# Band gaps of crystals that contain chlorine

For 11 crystals that contain chlorine, G0W0@PBE calculations in VASP 6.6.1 yield the band gaps shown in the table. We relax all structures with r2SCAN+D3(BJ) before these calculations. Unlike the other columns, the mean atomic mass follows from the formula rather than from the calculations.

| crystal | mean atomic mass (u) | band gap (eV) |
|---|---|---|
| HCl (Cmc2_1) | 18.2 | 8.976 |
| LiCl (zinc blende) | 21.2 | 8.927 |
| LiCl (I4/mmm) | 21.2 | 8.338 |
| BeCl2 (Ibam) | 26.6 | 9.239 |
| PCl2 (P-1) | 34.0 | 4.506 |
| ScCl3 (R-3) | 37.8 | 6.421 |
| SnCl4 (P2/c) | 52.1 | 4.602 |
| HfSnCl8 (P2) | 58.1 | 4.799 |
| CuBiSCl2 (Cmcm) | 75.1 | 1.208 |
| Bi2SeSCl2 (Pmc2_1) | 100.0 | 2.608 |
| BiTeCl (P6_3mc) | 124.0 | 1.828 |

At 9.239 eV, the band gap of BeCl2 is the largest in the set. CuBiSCl2 has the smallest, 1.208 eV. Crystals with a larger band gap mostly have a lower mean atomic mass. The trend fails for HfSnCl8 against PCl2: HfSnCl8 leads in band gap (4.799 eV against 4.506 eV), but its mean atomic mass is higher (58.1 u against 34.0 u).